The surface energy, work function and mean nearest-neighbour distance of 18 films with (001) faces were obtained from PBE calculations performed with SIESTA and are collected in the table.

```
crystal        crystal structure    film  surface energy (J/m²)  work function (eV)  mean nearest-neighbour distance (Å)
BaSi(001)                   Cmcm  10.4 Å                  0.585               2.003                                 2.92
CaSi(001)                   Cmcm   9.7 Å                  0.830               3.053                                 2.76
Hf2Cu(001)                I4/mmm   5.6 Å                  2.743               3.119                                 2.75
W(001)                       bcc  14.3 Å                  4.213               3.558                                 2.71
Al2CuAg2(001)               C2/m   4.6 Å                  1.159               3.924                                 2.73
TiAl2(001)              I4_1/amd   6.0 Å                  1.679               4.039                                 2.75
TiSi(001)                   Pnma   5.0 Å                  2.459               4.048                                 2.49
Al(001)                      fcc  16.1 Å                  1.005               4.064                                 2.85
TiSi2(001)                  Cmcm   5.3 Å                  1.760               4.254                                 2.51
Ni4W(001)                   I4/m   5.3 Å                  3.119               4.270                                 2.47
Ta2NbGe6(001)               C222  20.4 Å                  1.746               4.282                                 2.65
NiSi(001)                   Pnma   8.3 Å                  2.044               4.428                                 2.30
Ni(001)                      fcc  10.5 Å                  2.642               4.441                                 2.46
TaW2(001)                   Fmmm   6.7 Å                  3.496               4.506                                 2.77
VNi2(001)                   Immm  18.8 Å                  2.936               4.511                                 2.51
PdSi(001)                   Pnma   9.1 Å                  1.637               4.619                                 2.46
RhO2(001)                 rutile   7.7 Å                  2.039               5.278                                 1.92
PdF2(001)                 rutile   8.7 Å                  0.585               5.534                                 2.05
```

The mean nearest-neighbour distance ranges from 1.92 Å for RhO2(001) to 2.92 Å for BaSi(001). A tendency is observed for the mean nearest-neighbour distance to be smaller where the work function is larger.

Not every pair fits. For TaW2(001) the work function is 4.506 eV and the mean nearest-neighbour distance is 2.77 Å. For TiSi(001) they are 4.048 eV and 2.49 Å. The mean nearest-neighbour distance of TaW2(001) is larger, although its work function is larger. The work function of NiSi(001), 4.428 eV, is close to that of TaW2(001), 4.506 eV. The mean nearest-neighbour distance, however, is 2.30 Å for NiSi(001) and 2.77 Å for TaW2(001).